This table gives calculated formation energy, volume per atom and band gap of 12 crystals that contain lanthanum. The calculations were done with r2SCAN+D3(BJ)-ATM in the unnamed plane-wave code.

| crystal | structure | formation energy (eV/atom) | volume per atom (Å³) | band gap (eV) |
|---|---|---|---|---|
| La6MgAl | P4/mmm | −0.13 | 31.707 | 0.00 |
| La3Te2S | I4/mmm | −2.02 | 31.066 | 0.00 |
| La4Se3S | Pm-3m | −2.33 | 27.423 | 0.00 |
| LaCl3 | P6_3/m | −2.86 | 26.520 | 4.39 |
| LaAuGe | P6_3mc | −0.98 | 23.613 | 0.00 |
| NaLaZr2O6 | Amm2 | −3.46 | 13.967 | 3.94 |
| NaLaZr2O6 | Imm2 | −3.49 | 13.433 | 4.30 |
| LaLuSc2O6 | R3 | −3.84 | 12.947 | 4.86 |
| La3YAl4O12 | Im-3m | −3.64 | 10.574 | 3.86 |
| LaLuAl2O6 | R32 | −3.60 | 10.381 | 5.43 |
| LaYAl2O6 | P4/mmm | −3.61 | 10.356 | 3.70 |
| LaScAl2O6 | P4/mmm | −3.42 | 10.072 | 2.38 |

A mean band gap of 4.07 eV holds for the 7 crystals that contain oxygen. The rest average 0.88 eV. Most crystals with a larger band gap have a lower formation energy, with some exceptions. Compare LaCl3 and LaYAl2O6. With 4.39 eV, the band gap of LaCl3 is larger than the 3.70 eV of LaYAl2O6, yet its formation energy, −2.86 eV/atom, is higher than −3.61 eV/atom.